# Calculated minimum direct gaps of crystals that contain hafnium

The table lists the minimum direct gaps of 8 crystals that contain hafnium, calculated with PW91 in SIESTA. These calculations start from structures relaxed with another method, PBE. Mean atomic masses are taken from the formulas, while all other values are calculated.

| crystal | structure | minimum direct gap (eV) | mean atomic mass (u) |
|---|---|---|---|
| HfSiO4 | F-43m | 5.12 | 45.1 |
| Li2HfWO6 | R3 | 3.08 | 47.2 |
| Zr3HfO8 | Pmm2 | 4.23 | 48.3 |
| HfTi3O8 | Pm | 3.06 | 37.5 |
| Sr3Zr2HfO9 | P-3m1 | 3.57 | 51.2 |
| HfTiO4 | P-4m2 | 2.39 | 48.4 |
| CaHfAl2O6 | Imm2 | 4.15 | 36.9 |
| HfO2 | Pca2_1 | 4.47 | 70.2 |

The largest minimum direct gap in the table belongs to HfSiO4 (5.12 eV), the smallest to HfTiO4 (2.39 eV). In this table, minimum direct gap and mean atomic mass show no clear relation.